This table covers 10 films with (11-20) faces that contain ruthenium. For each, it gives the density of states near the Fermi level, surface energy and work function, calculated with PBEsol in Quantum ESPRESSO.

| crystal | crystal structure | film | DOS within 0.2 eV of the Fermi level (states/eV per atom) | surface energy (J/m²) | work function (eV) |
|---|---|---|---|---|---|
| NiCuRu2(11-20) | R-3m | 7.8 Å | 1.492 | 2.746 | 4.61 |
| CoRu3Mo3(11-20) | R3m | 6.7 Å | 1.163 | 2.841 | 4.26 |
| AgRu(11-20) | WC type | 5.4 Å | 1.179 | 1.624 | 4.67 |
| PtRu(11-20) | WC type | 8.2 Å | 1.416 | 2.742 | 5.07 |
| RhRu(11-20) | R-3m | 5.3 Å | 1.516 | 3.126 | 4.79 |
| ZrHfRu2Sb2(11-20) | R3m | 8.8 Å | 0.841 | 1.586 | 4.05 |
| Co2RhRu2(11-20) | R3m | 6.5 Å | 1.414 | 2.898 | 4.56 |
| Al4NiRu(11-20) | R-3m | 6.1 Å | 0.524 | 1.585 | 4.43 |
| CoRu(11-20) | R-3m | 6.5 Å | 1.406 | 2.972 | 4.63 |
| LaRu3SiSb(11-20) | P-6m2 | 8.6 Å | 1.070 | 1.714 | 4.04 |

Density of states near the Fermi level and work function mostly rise together. A higher density of states near the Fermi level usually comes with a larger work function. NiCuRu2(11-20) and AgRu(11-20) go against this trend. The density of states near the Fermi level of NiCuRu2(11-20) is higher (1.492 states/eV per atom against 1.179 states/eV per atom). Yet its work function is smaller: 4.61 eV against 4.67 eV. The work function is largest for PtRu(11-20), at 5.07 eV, and smallest for LaRu3SiSb(11-20), at 4.04 eV.